# Computed Poisson's ratio and mean nearest-neighbour distance of crystals of four elements

For 16 crystals of four elements, the table gives the Poisson's ratio and mean nearest-neighbour distance. These values come from calculations with PET-OMat-S, carried out in UPET. Unlike the other columns, the mean atomic mass needs no calculation beyond the chemical formula.

```
crystal      structure  mean atomic mass (u)  Poisson's ratio  mean nearest-neighbour distance (Å)
ZnCdW2O8            P2                    56            0.349                                1.935
Ni2PdPtGe4          Pm                    89            0.336                                2.426
HfTiPb2N4       Pmc2_1                    87            0.310                                2.074
NbVCrN3          P-62c                    40            0.304                                1.944
Y3ScPt4Bi4       P-43m                   161            0.299                                2.871
Al2CuPSe2        I-4m2                    51            0.293                                2.401
HfTa2WSi4           Pm                   105            0.288                                2.534
TiMn2Co4Sb      P4/nmm                    64            0.273                                2.557
Ga3In2SbAs4         Cm                    86            0.258                                2.544
TiPdTe2S2         P2/m                    79            0.249                                2.535
Al2Ga3Sb3P2         Cm                    69            0.247                                2.487
Zr3Hf3C2N4          Pm                    74            0.238                                2.281
YSc3InN5          Cmcm                    41            0.227                                2.270
VSi5SnC5            Cm                    31            0.226                                1.955
YAl10InN12         P-1                    27            0.220                                2.002
Fe2Ni4PtIr        Pmm2                    92            0.184                                2.522
```

The mean nearest-neighbour distance and the mean atomic mass tend to move together. A larger mean nearest-neighbour distance usually comes with a higher mean atomic mass, but not in every case. One exception is TiMn2Co4Sb compared with Ni2PdPtGe4. Although the mean nearest-neighbour distance of TiMn2Co4Sb is larger, at 2.557 Å against 2.426 Å, its mean atomic mass of 64 u is lower than the 89 u of Ni2PdPtGe4. The mean nearest-neighbour distance spans from 1.935 Å for ZnCdW2O8 up to 2.871 Å for Y3ScPt4Bi4.